# Table of shear modulus, effective electron mass and volume per atom for crystals that contain silicon

The shear modulus, effective electron mass and volume per atom in this table were calculated for 10 crystals that contain silicon with GFN1-xTB. The calculations were run in tblite 0.8.0.

| crystal | structure | shear modulus (GPa) | electron mass (mₑ) | volume per atom (Å³) |
|---|---|---|---|---|
| Si5SnN8 | R-3m | 174 | 0.3 | 9.28 |
| SiGe | zinc blende | 39 | 0.3 | 23.14 |
| Si4Ge5Sn | I-4 | 36 | 0.3 | 23.85 |
| Si10GeSn | Cm | 42 | 0.3 | 22.83 |
| ZrSi4GeN8 | C2/m | 138 | 0.4 | 9.64 |
| Si4GePbN8 | F-43m | 134 | 0.4 | 10.14 |
| Si3PbC4 | Amm2 | 107 | 0.4 | 12.51 |
| Si4PbC5 | I-4 | 118 | 0.4 | 12.15 |
| Si7SnC8 | F-43m | 127 | 0.5 | 11.47 |
| Si9SnC2 | P3 | 53 | 0.5 | 18.20 |

Si5SnN8 shows the highest shear modulus in the table (174 GPa), while the lowest belongs to Si4Ge5Sn (36 GPa). Sorting the crystals by volume per atom gives exactly the reverse of their order by shear modulus, with no exception. The 3 crystals that contain nitrogen have a mean shear modulus of 149 GPa, and the others one of 75 GPa.